The table covers 10 films with (11-20) faces that contain nitrogen. For each one it lists the mean nearest-neighbour distance and surface energy, as calculated in UPET 0.3.1 with PET-OMat-S.

| crystal | crystal structure | film | mean nearest-neighbour distance (Å) | surface energy (J/m²) |
|---|---|---|---|---|
| NbVN2(11-20) | P3m1 | 6.1 Å | 1.90 | 1.3 |
| HfMoCN(11-20) | P3m1 | 5.9 Å | 2.07 | 2.4 |
| ZrNbN2(11-20) | P-6m2 | 6.1 Å | 2.12 | 2.1 |
| Y2GaInN4(11-20) | R-3m | 5.0 Å | 2.15 | 1.7 |
| GaAlN2(11-20) | R-3m | 7.3 Å | 1.99 | 2.3 |
| GaInSbN(11-20) | R3m | 3.9 Å | 2.12 | 0.2 |
| B2PN(11-20) | R3m | 8.6 Å | 1.64 | 0.4 |
| Ce2AsN(11-20) | R-3m | 5.6 Å | 2.52 | 0.9 |
| GaBN2(11-20) | R3m | 8.6 Å | 1.61 | 0.7 |
| ZnSiN2(11-20) | R3m | 9.3 Å | 1.77 | 1.0 |

In this table there is no clear relation between surface energy and mean nearest-neighbour distance. If we sort the table by mean nearest-neighbour distance, Ce2AsN(11-20) comes out on top with 2.52 Å and GaBN2(11-20) at the bottom with 1.61 Å.